## Table of band gap and ionisation energy for films with (11-20) faces that contain sulfur

The table below lists the band gap and ionisation energy of 7 films with (11-20) faces that contain sulfur, all calculated with LDA in SIESTA 5.4.2. The crystal structures were relaxed beforehand with PBEsol.

| crystal | crystal structure | film | band gap (eV) | ionisation energy (eV) |
|---|---|---|---|---|
| Na3LiS4(11-20) | P-6m2 | 10.8 Å | 1.0 | 4.22 |
| Pb5SeS4(11-20) | R-3m | 8.4 Å | 1.1 | 4.69 |
| PtTeS(11-20) | P3m1 | 3.8 Å | 0.7 | 4.82 |
| GeSnSeS(11-20) | R3m | 4.0 Å | 1.0 | 4.94 |
| ZnHgS2(11-20) | P3m1 | 7.9 Å | 1.8 | 5.92 |
| Zn3BeSeS3(11-20) | R3m | 9.4 Å | 2.5 | 6.01 |
| ZnCdSeS(11-20) | P3m1 | 4.0 Å | 2.8 | 6.23 |

- In this set, Na3LiS4(11-20) has the lowest ionisation energy, at 4.22 eV, and ZnCdSeS(11-20) the highest ionisation energy, at 6.23 eV.
- Crystals with a higher ionisation energy mostly show a larger band gap as well, with some exceptions.
- This does not hold for PtTeS(11-20) and Na3LiS4(11-20). The ionisation energy of PtTeS(11-20) is higher (4.82 eV against 4.22 eV), but its band gap of 0.7 eV is smaller than the 1.0 eV of Na3LiS4(11-20).
- The mean ionisation energy is 6.05 eV for the 3 crystals that contain zinc and 4.67 eV for all the others.